Data: Poisson's ratio, mean nearest-neighbour distance and shear modulus of 11 crystals that contain cadmium, each value calculated in VASP 6.6.1 with PBEsol.

| crystal | Poisson's ratio | mean nearest-neighbour distance (Å) | shear modulus (GPa) |
|---|---|---|---|
| NaCd3 (Cu3Au type) | 0.343 | 3.1465 | 14 |
| Cd3SnS4 (P4/mmm) | 0.305 | 2.6882 | 34 |
| ZnCdTe2 (I-42d) | 0.329 | 2.6768 | 18 |
| Cd4Te3S (Pmm2) | 0.353 | 2.6731 | 15 |
| Cd3HgTe2SeS (Cm) | 0.364 | 2.6321 | 14 |
| CdAg2SiTe4 (I-42m) | 0.358 | 2.6284 | 15 |
| ZnCd3Te3S (Amm2) | 0.352 | 2.6253 | 15 |
| MgCd3S4 (P-43m) | 0.368 | 2.4770 | 18 |
| SrCdF4 (P4/nmm) | 0.357 | 2.4020 | 28 |
| Zn2CdO3 (I-4m2) | 0.398 | 2.0149 | 29 |
| Zn3CdO4 (Amm2) | 0.396 | 1.9830 | 27 |

The mean nearest-neighbour distance tends to fall as the Poisson's ratio rises. Compare Cd3HgTe2SeS with ZnCd3Te3S: the Poisson's ratio is 0.364 and 0.352, so Cd3HgTe2SeS has the higher Poisson's ratio. The mean nearest-neighbour distance of Cd3HgTe2SeS (2.6321 Å) is nevertheless larger than that of ZnCd3Te3S (2.6253 Å). In the table, Zn2CdO3 has the highest Poisson's ratio, at 0.398, and Cd3SnS4 has the lowest Poisson's ratio, at 0.305.